Maximum shift of a host atom and gap between filled and empty levels of point defects in crystals that contain selenium

We calculated the maximum shift of a host atom and gap between filled and empty levels of 11 point defects in crystals that contain selenium with PBE, using VASP 6.6.1, and collected the results in the table.

```
crystal,crystal structure,defect,max. shift of a host atom (Å),gap between filled and empty levels (eV)
ZnSe,I-4m2,"Se vacancy, −1% biaxial strain in the (001) plane, cell of 31 atoms",0.756,1.61
BiSbTe2Se,–,"Sb-on-Bi antisite (next to 3 Se and 3 Te), sheet, cell of 20 atoms",0.111,0.83
ZnCd3Se2S2,P3m1,"Zn-on-Cd antisite (next to 1 S and 3 Se), cell of 32 atoms",0.185,0.77
Bi2Sb2Te5Se,–,"Se-on-Te antisite (next to 1 Bi and 2 Sb), sheet, cell of 20 atoms",0.048,0.62
RbLuSe2,R-3m,"Se vacancy, cell of 27 atoms",0.060,0.29
Na3SbSe3,P2_13,"Se-on-Sb antisite, cell of 28 atoms",0.176,0.16
Ba2As2Se5,P2_1,"As vacancy (site 4 of 4), cell of 35 atoms",0.782,0.13
PbSe,rock salt,"Pb vacancy, cell of 31 atoms",0.086,0.00
SnPbTeSe,R3m,"Pb vacancy, cell of 27 atoms",0.224,0.00
HgCdSe2,P3m1,"Hg vacancy, cell of 35 atoms",0.188,0.00
SnPb3TeSe2S,Pmmm,"Pb-on-S antisite, cell of 32 atoms",0.151,0.00
```

Compare the Zn-on-Cd antisite in ZnCd3Se2S2 and the Hg vacancy in HgCdSe2: the maximum shift of a host atom is almost equal (0.185 Å against 0.188 Å), while the gap between filled and empty levels is 0.77 eV against 0.00 eV. Sorting by maximum shift of a host atom does not sort the crystals by gap between filled and empty levels in any clear way, so the two seem unrelated in this table. The 3 crystals that contain lead have a mean gap between filled and empty levels of 0.00 eV, the others one of 0.55 eV.